This table holds effective electron mass and volume per atom for 8 crystals of three elements. The values come from PBEsol calculations run in GPAW. The mean atomic mass is fixed by the chemical formula rather than computed.

| crystal | structure | mean atomic mass (u) | electron mass (mₑ) | volume per atom (Å³) |
|---|---|---|---|---|
| CsAg2Cl3 | Cmcm | 76 | 0.430 | 29.33 |
| Zn4Te3Se | P-43m | 90 | 0.086 | 26.33 |
| Si22GeSn | P1 | 34 | 0.268 | 20.71 |
| InCuO2 | P6_3/mmc | 53 | 0.492 | 13.65 |
| MgSO4 | Cmcm | 20 | 0.497 | 11.14 |
| AlAgO2 | P6_3/mmc | 42 | 0.493 | 11.03 |
| TiGe3O6 | P4/mmm | 36 | 0.275 | 10.91 |
| SiCO4 | Cc | 17 | 0.570 | 10.44 |

For the volume per atom, the two ends of the table are SiCO4 at 10.44 Å³ and CsAg2Cl3 at 29.33 Å³. Crystals with a larger volume per atom mostly have a higher mean atomic mass as well. An exception appears with Si22GeSn (volume per atom 20.71 Å³, mean atomic mass 34 u) and AlAgO2 (volume per atom 11.03 Å³, mean atomic mass 42 u): the crystal with the larger volume per atom, Si22GeSn, has the lower mean atomic mass.